Here we have 8 crystals that contain zinc. Their band gap and net spin moment per atom were computed with HSEsol, using VASP. Before these calculations, the crystal structures were relaxed with a different method, PBE. The formula alone gives the mean atomic mass, so that column does not depend on the calculations.

<table>
<tr><th>crystal</th><th>band gap (eV)</th><th>net moment per atom (μB)</th><th>mean atomic mass (u)</th></tr>
<tr><td>MnZnCd2Te4 (Cm)</td><td>1.4</td><td>0.625</td><td>106.9</td></tr>
<tr><td>ZnCr2Se4 (spinel)</td><td>1.1</td><td>0.857</td><td>69.3</td></tr>
<tr><td>MnZnCd2S4 (Cm)</td><td>2.0</td><td>0.625</td><td>59.2</td></tr>
<tr><td>MnZnSb2O7 (C2)</td><td>1.6</td><td>0.454</td><td>43.3</td></tr>
<tr><td>ZnCo3F8 (P2/m)</td><td>4.4</td><td>0.750</td><td>32.8</td></tr>
<tr><td>MnZnCo2F8 (Pm)</td><td>4.2</td><td>0.917</td><td>32.5</td></tr>
<tr><td>Mn2ZnCoF8 (P2/m)</td><td>4.0</td><td>1.083</td><td>32.2</td></tr>
<tr><td>Mn3ZnF8 (P2/m)</td><td>3.6</td><td>1.250</td><td>31.8</td></tr>
</table>

As a rule, crystals with a larger net spin moment per atom here have a lower mean atomic mass, though not every pair follows it. The tendency does not hold for ZnCr2Se4 and MnZnSb2O7. The net spin moment per atom is 0.857 μB for ZnCr2Se4 and 0.454 μB for MnZnSb2O7, while the mean atomic mass is 69.3 u and 43.3 u respectively, so the mean atomic mass of ZnCr2Se4 is higher.